Calculations with RPBE in Quantum ESPRESSO 7.5 give the minimum direct gaps of 15 crystals that contain hafnium, collected in the table. Prior relaxation of the structures used PBE. The mean atomic mass requires no calculation, as the formula determines it.

```
crystal              mean atomic mass (u)  minimum direct gap (eV)
HfSi3O8 (C2/m)                       32.6                    3.625
HfTi3O8 (Cm)                         37.5                    2.636
ZrHfTiSiO8 (I-4m2)                   39.5                    3.742
Zr2HfSiO8 (Cmm2)                     43.1                    2.682
HfSiO4 (Ima2)                        45.1                    4.490
Zr3HfO8 (Pmm2)                       48.3                    4.295
Sr2HfSnO6 (P4/mbm)                   56.8                    2.790
Sc2HfPbO6 (Pmn2_1)                   57.2                    3.246
HfSiC2 (R3m)                         57.6                    1.328
HfZnO3 (R3c)                         58.4                    3.588
HfO2 (P4_2/nmc)                      70.2                    4.998
HfO2 (Pca2_1)                        70.2                    4.814
HfO2 (rutile)                        70.2                    4.139
BaSrHfPbO6 (F-43m)                   70.7                    2.226
Ba2Hf3PbO9 (P4/mmm)                  77.4                    3.532
```

The data give no clear link between the minimum direct gap and the mean atomic mass. A nearly equal minimum direct gap does not imply a similar mean atomic mass: HfZnO3 and Ba2Hf3PbO9 show 3.588 eV and 3.532 eV, but 58.4 u and 77.4 u. Among these crystals, the minimum direct gap of HfO2 (P4_2/nmc) is largest, at 4.998 eV. That of HfSiC2 is smallest, at 1.328 eV. These results say nothing about the synthesis of the crystals, and several of them exist only as computed structures.